**A look at crystals that contain chlorine through their effective hole mass, band gap and effective electron mass**

For 7 crystals that contain chlorine, we calculated the effective hole mass, band gap and effective electron mass with LDA, using CP2K. The results are collected in the table that follows. These calculations start from structures that had already been relaxed, using PBEsol rather than the method applied here. Only the mean atomic mass does not come from the calculations, since it is determined by the formula.

```
crystal                  hole mass (mₑ)  band gap (eV)  electron mass (mₑ)  mean atomic mass (u)
Zn4Cd2Hg2P4Br3Cl (Fmm2)             0.6            1.2                0.15                  80.4
NaAgCl2 (P4/mmm)                    0.6            0.9                0.28                  50.4
Cs2Tl2I3Cl3 (R3m)                   0.7            0.5                0.23                 116.2
Cs4IClF2 (P4/mbm)                   1.0            3.7                0.53                  91.5
CsMg2TlCl6 (P-6m2)                  1.6            4.2                0.52                  59.9
MgTlCl3 (P6_3/mmc)                  1.6            4.1                0.55                  67.0
Cs4MgAs2Cl12 (R-3m)                 1.8            3.0                0.53                  59.5
```

No crystal here exceeds CsMg2TlCl6 in band gap, which reaches 4.2 eV, and none falls below Cs2Tl2I3Cl3, at 0.5 eV. There is a general tendency in the table for a larger effective electron mass to go along with a larger band gap. The tendency does not hold everywhere. Compared with CsMg2TlCl6, Cs4IClF2 has a larger effective electron mass (0.53 mₑ against 0.52 mₑ) but a smaller band gap (3.7 eV against 4.2 eV). If we separate the 3 crystals that contain magnesium from the rest, the mean band gap comes to 3.8 eV for that group and 1.6 eV for the others.